Here we compare 7 films that contain bismuth by their electron affinity and band gap. Every value comes from a PBEsol calculation in CP2K 2026.2. Before these calculations, PBE relaxes the crystal structures.

| crystal | crystal structure | film | electron affinity (eV) | band gap (eV) |
|---|---|---|---|---|
| LiBiO3(11-20) | R-3c | 5.5 Å | 6.8 | 0.36 |
| Ga2InBiAs2(11-20) | P3m1 | 6.4 Å | 4.4 | 0.26 |
| InBiO3(100) | Pnma | 9.1 Å | 4.2 | 1.65 |
| LuYBiAs(11-20) | R3m | 4.2 Å | 3.7 | 0.63 |
| NaBiSeS(100) | Pmn2_1 | 4.2 Å | 3.1 | 1.31 |
| AgBiO2(110) | Pmc2_1 | 10.6 Å | 2.9 | 1.47 |
| RbBiO2(001) | C2/c | 10.1 Å | 2.3 | 2.05 |

The table shows an opposing tendency: a larger electron affinity usually goes with a smaller band gap. Compare InBiO3(100) with NaBiSeS(100). The electron affinity is larger for InBiO3(100), 4.2 eV against 3.1 eV, and still the band gap of InBiO3(100) is larger: 1.65 eV against 1.31 eV. RbBiO2(001) has the largest band gap in the table, 2.05 eV, while Ga2InBiAs2(11-20) has the smallest, 0.26 eV. Split the table in two: 4 crystals contain oxygen and average a band gap of 1.38 eV, and the remaining ones average 0.73 eV.